### Films with (100) faces compared by surface energy and mean nearest-neighbour distance

Calculations with EAM in LAMMPS gave the surface energy and mean nearest-neighbour distance of the 15 films with (100) faces in this table.

| crystal | crystal structure | film | surface energy (J/m²) | mean nearest-neighbour distance (Å) |
|---|---|---|---|---|
| TaAl3(100) | I4/mmm | 5.8 Å | 1.06 | 2.7397 |
| TiAl(100) | P4/nmm | 7.0 Å | 1.35 | 2.7096 |
| Fe3Ni2Pt(100) | C2/m | 7.7 Å | 2.14 | 2.4867 |
| CoCuAg2(100) | Ama2 | 6.5 Å | 1.12 | 2.6071 |
| FeCo2Ni(100) | I-4m2 | 5.2 Å | 1.91 | 2.4807 |
| FeNi(100) | P4/nmm | 6.1 Å | 1.97 | 2.4124 |
| TiCu(100) | P4/nmm | 4.7 Å | 1.70 | 2.6073 |
| FeNi6(100) | C2/m | 8.2 Å | 1.94 | 2.4681 |
| Cu5Au2(100) | C2/m | 8.7 Å | 1.69 | 2.5220 |
| AlCu3Pt4(100) | I4/mmm | 9.9 Å | 2.28 | 2.6021 |
| WMo(100) | C2/m | 13.3 Å | 2.37 | 2.7200 |
| TiW2(100) | Fmmm | 7.8 Å | 2.46 | 2.7122 |
| TaW(100) | P2/m | 9.4 Å | 2.93 | 2.6920 |
| AlAg(100) | P2/m | 13.5 Å | 1.11 | 2.8084 |
| Ni4Pd(100) | C2/m | 3.6 Å | 1.90 | 2.4546 |

Of these, AlAg(100) has the largest mean nearest-neighbour distance (2.8084 Å) and FeNi(100) the smallest mean nearest-neighbour distance (2.4124 Å). Sorting by surface energy does not sort the crystals by mean nearest-neighbour distance in any clear way.